# Computed surface energy and mean nearest-neighbour distance for a set of films with (001) faces

The table lists the surface energy and mean nearest-neighbour distance of 9 films with (001) faces, calculated with SevenNet-l3i5 in SevenNet 0.13.0.

| crystal | crystal structure | film | surface energy (J/m²) | mean nearest-neighbour distance (Å) |
|---|---|---|---|---|
| CdAg2(001) | Immm | 18.0 Å | 0.825 | 2.93 |
| MnS(001) | rock salt | 10.2 Å | 0.207 | 2.55 |
| CdO(001) | rock salt | 7.2 Å | 0.518 | 2.35 |
| NaF(001) | rock salt | 7.0 Å | 0.274 | 2.33 |
| ZrN(001) | rock salt | 6.9 Å | 1.223 | 2.25 |
| TiN(001) | rock salt | 10.5 Å | 1.681 | 2.08 |
| HfO2(001) | P2_1/c | 7.8 Å | 1.223 | 1.99 |
| TiO2(001) | I4_1/amd | 12.0 Å | 1.025 | 1.95 |
| RhO2(001) | rutile | 9.3 Å | 1.578 | 1.91 |

Crystals with a higher surface energy tend to have a smaller mean nearest-neighbour distance. The trend does not hold for CdAg2(001) relative to NaF(001): surface energy 0.825 J/m² against 0.274 J/m², mean nearest-neighbour distance 2.93 Å against 2.33 Å. The crystal with the higher surface energy thus has the larger mean nearest-neighbour distance. The surface energy is highest for TiN(001) and lowest for MnS(001), at 1.681 J/m² and 0.207 J/m² respectively.